The table covers 8 point defects in crystals that contain selenium. Each row gives maximum atomic spin moment, defect formation energy and gap between filled and empty levels as calculated with PBEsol, using VASP.

```
crystal,crystal structure,defect,max. spin moment of an atom (μB),defect formation energy (eV),gap between filled and empty levels (eV)
MnGeP2Se6,–,"Se vacancy, sheet, cell of 29 atoms",4.156,0.6,0.30
WSeS,–,"W-on-S antisite, sheet, cell of 36 atoms",1.263,7.1,0.09
La2SeO2,P-3m1,"La vacancy, cell of 29 atoms",0.134,11.1,0.00
ZrHfTe2Se2,P2/m,"Se vacancy, cell of 23 atoms",0.000,2.8,0.00
K2Se,I4/mmm,"K vacancy, +1.5% biaxial strain in the (001) plane, cell of 23 atoms",0.107,2.8,0.00
Ga2SeS,–,"Ga vacancy (next to 1 Ga and 3 S), sheet, cell of 35 atoms",0.073,2.3,0.00
ZnIn2Se4,I-4,"In vacancy (site 2 of 2), −1% biaxial strain in the (001) plane, cell of 34 atoms",0.130,3.3,0.00
MnSe,NiAs type,"Se vacancy, cell of 35 atoms",4.016,3.1,0.00
```

Of all the crystals here, the La vacancy in La2SeO2 comes out with the highest defect formation energy (11.1 eV), while the Se vacancy in MnGeP2Se6 has the lowest (0.6 eV). Sorting by gap between filled and empty levels does not bring the defect formation energy into any clear order in this set. All defects here are neutral. Their energies assume that atoms are exchanged with the pure elements.